Minimum direct gap and mean nearest-neighbour distance of crystals of space group P3m1

The following table holds calculated values. It gives the minimum direct gap and mean nearest-neighbour distance for 14 crystals of space group P3m1. The calculations used HSE06 in VASP 6.6.1.

```
crystal    minimum direct gap (eV)  mean nearest-neighbour distance (Å)
Al2SbAs                      0.993                               2.5195
InAlSb2                      1.085                               2.7137
Al5InSb6                     1.196                               2.6870
SiGe                         1.430                               2.3982
ZnBePbSe3                    1.537                               2.4331
Al5InAs6                     1.876                               2.4728
AlBPN                        2.243                               1.7650
Al5InP6                      2.488                               2.3835
Al3InN4                      2.671                               1.9073
Al5InN6                      2.715                               1.9007
AlGa2N3                      3.811                               1.9157
SiC                          3.899                               1.8805
GaSiCN                       4.173                               1.8496
GeSiC2                       4.288                               1.9094
```

As a rule, a larger minimum direct gap goes with a smaller mean nearest-neighbour distance in this table. GeSiC2 and AlBPN form an exception. GeSiC2 has the larger minimum direct gap of the two, with 4.288 eV against 2.243 eV. Its mean nearest-neighbour distance, however, is larger, with 1.9094 Å against 1.7650 Å.